In this round I calculated band gaps for 8 crystals that contain zinc using VASP with rSCAN, and I list the values here. The crystal structures used here had already been relaxed with r2SCAN before I ran these calculations. Mean atomic masses follow from the formulas alone. They are not output of the calculations.

```
crystal     structure  mean atomic mass (u)  band gap (eV)
ZnAl2O4        spinel                  26.2          4.762
ZnAl4CdO8       F-43m                  29.6          3.908
ZnS            P6_3mc                  48.7          2.707
MgZn4O5            Cm                  36.6          1.602
Zn4TeSe2S       P-42m                  72.4          1.555
ZnGeSbP    I2_12_12_1                  72.7          0.343
CaZn2          P6/mmm                  56.9          0.000
ZnGeAs2         P-4m2                  72.0          0.000
```

The mean band gap differs between the two groups, at 3.424 eV for the 3 crystals that contain oxygen and 0.921 eV for all others. Broadly, a crystal with a larger band gap has a lower mean atomic mass in these results. I note an exception in Zn4TeSe2S compared with CaZn2: its band gap is larger (1.555 eV versus 0.000 eV), while its mean atomic mass is higher (72.4 u versus 56.9 u). Whether all of these crystals can actually be made is not shown by calculations like these, and some of them exist only on paper.